**Crystals that contain sulfur and their Young's modulus and formation energy**

I ran MACE-MPA-0 calculations in MACE 0.3.16 for 13 crystals that contain sulfur. The table gives their Young's modulus and formation energy.

| crystal | structure | Young's modulus (GPa) | formation energy (eV/atom) |
|---|---|---|---|
| GaInTeS | Pm | 27 | −0.39 |
| GaHgS2Cl | P2/m | 32 | −0.38 |
| Cd6TeSe2S3 | P3m1 | 36 | −0.59 |
| Mn2ZnCdS4 | Pm | 41 | −0.64 |
| NaCu4SO3 | P3m1 | 48 | −0.53 |
| Pb4TeSe2S | I4/mmm | 53 | −0.51 |
| LaNbS4 | C2/c | 58 | −1.35 |
| Pb5Se3S2 | C2/m | 58 | −0.56 |
| Gd2Se2S | P-6m2 | 64 | −1.76 |
| SrRuSO2 | P4/mmm | 64 | −1.31 |
| Hf3P2S3 | P-62m | 73 | −1.14 |
| Cr4InCuS8 | F-43m | 96 | −0.66 |
| ScBSO2 | Cc | 119 | −2.43 |

The formation energy ranges from −2.43 eV/atom for ScBSO2 to −0.38 eV/atom for GaHgS2Cl. Crystals with a higher formation energy mostly have a lower Young's modulus. It is a tendency, not a strict rule. Pb4TeSe2S is one case that doesn't fit. Its formation energy of −0.51 eV/atom is higher than the −0.59 eV/atom of Cd6TeSe2S3. Its Young's modulus of 53 GPa is higher than the 36 GPa of Cd6TeSe2S3.